Calculated work function and density of states near the Fermi level for films that contain aluminium

Below are 6 films that contain aluminium. For each, the work function and density of states near the Fermi level are given. The values come from PBE+D3(BJ) calculations in VASP 6.6.1. Structures: relaxed first with PBEsol, a separate method.

\begin{tabular}{lrrrr}
\hline
crystal & crystal structure & film & work function (eV) & DOS within 0.2 eV of the Fermi level (states/eV per atom) \\
\hline
Li2AlGa2As(11-20) & P3m1 & 8.5 Å & 3.840 & 0.152 \\
ZnAl4Cu(100) & I422 & 6.1 Å & 4.305 & 0.256 \\
Li5Al4(10-10) & P-3m1 & 3.8 Å & 2.463 & 0.441 \\
Al2Cu3(001) & C2/m & 4.2 Å & 4.413 & 0.455 \\
Al2Sn(0001) & P6\_222 & 13.0 Å & 3.954 & 0.470 \\
Ba3Al2Si2(100) & Immm & 10.6 Å & 2.954 & 0.923 \\
\hline
\end{tabular}

The density of states near the Fermi level is highest for Ba3Al2Si2(100), 0.923 states/eV per atom, and lowest for Li2AlGa2As(11-20), 0.152 states/eV per atom. The density of states near the Fermi level does not predict the work function here. No clear tendency is visible.